Outward shift of the neighbours, defect formation energy and maximum shift of a host atom across point defects in crystals that contain silicon

Here we turn to 8 point defects in crystals that contain silicon. Their outward shift of the neighbours, defect formation energy and maximum shift of a host atom, as calculated with MACE-MPA-0 in MACE, are listed in the table that follows.

| crystal | crystal structure | defect | mean outward shift of neighbours (Å) | defect formation energy (eV) | max. shift of a host atom (Å) |
|---|---|---|---|---|---|
| Si4Ge | C2/m | Ge-on-Si antisite (site 1 of 4), cell of 30 atoms | 0.03 | 0.03 | 0.036 |
| Si3GeC4 | P3m1 | C vacancy (site 4 of 4), cell of 31 atoms | −0.06 | 3.15 | 0.136 |
| Si5Ge6Sn | Cm | Sn-on-Ge antisite (site 5 of 6), cell of 36 atoms | 0.14 | 0.30 | 0.147 |
| Pt8Si5Ge3 | Pm | Ge vacancy (next to 2 Ge and 6 Pt), cell of 31 atoms | −0.02 | 0.65 | 0.171 |
| Si9Sn | R3m | Sn-on-Si antisite (site 1 of 9), cell of 30 atoms | 0.17 | −0.25 | 0.209 |
| TiPdSi2 | Pmc2_1 | Si vacancy (next to 3 Pd, 2 Si and 4 Ti), cell of 31 atoms | −0.08 | 0.59 | 0.378 |
| Si2GeN4 | Imma | N vacancy (next to 1 Ge and 3 Si), cell of 27 atoms | −0.05 | 3.92 | 0.694 |
| Si5C3 | Cm | C vacancy (site 3 of 3), cell of 31 atoms | −0.24 | 1.28 | 1.428 |

In most cases, a crystal with a higher defect formation energy has a smaller outward shift of the neighbours, though this should be read as a tendency rather than a strict rule. The N vacancy in Si2GeN4 is one case that doesn't fit. Its defect formation energy of 3.92 eV is higher than the 0.59 eV of the Si vacancy in TiPdSi2. Its outward shift of the neighbours of −0.05 Å is larger than the −0.08 Å of the Si vacancy in TiPdSi2. The defect formation energy is highest for the N vacancy in Si2GeN4, where it reaches 3.92 eV, and lowest for the Sn-on-Si antisite in Si9Sn, where it comes to −0.25 eV. The defect energies are for neutral defects, with atoms exchanged with the pure elements.